**Films that contain barium: calculated surface energy, ionisation energy and minimum direct gap**

The table below lists the surface energy, ionisation energy and minimum direct gap of 6 films that contain barium. All values were calculated with HSE06 in the unnamed code.

| crystal | crystal structure | film | surface energy (J/m²) | ionisation energy (eV) | minimum direct gap (eV) |
|---|---|---|---|---|---|
| BaTiS4(001) | C2/c | 11.1 Å | 0.2 | 5.792 | 2.43 |
| Ba2ZnAsN(010) | P2_1/m | 4.1 Å | 0.5 | 2.590 | 1.34 |
| Ba2Cu2O3(100) | C2/m | 19.4 Å | 0.5 | 4.388 | 3.48 |
| Ba4P2O(110) | Cmce | 9.7 Å | 0.6 | 2.740 | 1.45 |
| Ba3Lu2O6(101) | I4/mmm | 12.6 Å | 0.6 | 4.944 | 3.90 |
| Ba2HfSe4(100) | I4/mmm | 7.7 Å | 0.4 | 4.670 | 1.84 |

Among these crystals, the ionisation energy is highest for BaTiS4(001) and lowest for Ba2ZnAsN(010), with values of 5.792 eV and 2.590 eV respectively. The table suggests a connection between ionisation energy and minimum direct gap. Crystals with a higher ionisation energy usually show a larger minimum direct gap as well. The trend does not hold for BaTiS4(001) and Ba2Cu2O3(100). Although the ionisation energy of BaTiS4(001) is higher (5.792 eV compared with 4.388 eV), its minimum direct gap of 2.43 eV is smaller than the 3.48 eV of Ba2Cu2O3(100).